Computed change in volume per atom, substitution energy and distance to the site's neighbours across cadmium-doped crystals that contain nitrogen

This table brings together the change in volume per atom, substitution energy and distance to the site's neighbours of 11 cadmium-doped crystals that contain nitrogen. The numbers come from calculations with SevenNet-l3i5 in SevenNet.

| crystal | crystal structure | defect | change in volume (%) | substitution energy (eV) | mean distance to neighbours (Å) |
|---|---|---|---|---|---|
| Si3N4 | P6_3/m | Cd-doped, cell of 42 atoms | 3.5 | 7.8 | 2.103 |
| Al2GaN3 | P3m1 | Cd-doped, cell of 48 atoms | 2.2 | 5.5 | 2.171 |
| AlIn3N4 | P-43m | Cd-doped, cell of 32 atoms | 3.0 | 4.3 | 2.267 |
| InAlN2 | P3m1 | Cd-doped, cell of 32 atoms | 2.7 | 4.2 | 2.244 |
| GaNO4 | I-4 | Cd-doped, cell of 24 atoms | 1.7 | 2.6 | 2.202 |
| Mg3H3N | Pm-3m | Cd-doped, cell of 28 atoms | 2.3 | 2.2 | 2.206 |
| NaLiN2O6 | R-3 | Cd-doped, cell of 40 atoms | 2.0 | 1.9 | 2.310 |
| Al3InN4 | P3m1 | Cd-doped, cell of 32 atoms | -0.3 | 1.7 | 2.191 |
| Sc2InN3 | P-3m1 | Cd-doped, cell of 36 atoms | 0.0 | 0.8 | 2.405 |
| Y3In2N5 | R-3m | Cd-doped, cell of 30 atoms | 0.2 | 0.7 | 2.467 |
| TaBiSN2 | P-6m2 | Cd-doped, cell of 30 atoms | -0.8 | -0.4 | 2.378 |

The largest change in volume per atom belongs to Cd-doped Si3N4 and the smallest change in volume per atom to Cd-doped TaBiSN2, with 3.5 % and -0.8 % respectively. Crystals with a larger change in volume per atom mostly have a higher substitution energy as well, though the trend is not strict. Compare Cd-doped InAlN2 with Cd-doped Al2GaN3: the change in volume per atom is larger for Cd-doped InAlN2 (2.7 % against 2.2 %), while the substitution energy is lower (4.2 eV against 5.5 eV). The same happens with Cd-doped Y3In2N5 and Cd-doped Al3InN4. Although Cd-doped Y3In2N5 has the larger change in volume per atom of the two (0.2 % versus -0.3 %), its substitution energy is lower, with 0.7 eV for Cd-doped Y3In2N5 against 1.7 eV for Cd-doped Al3InN4. The energies below are for neutral defects, taking the pure elements as the source and sink of atoms.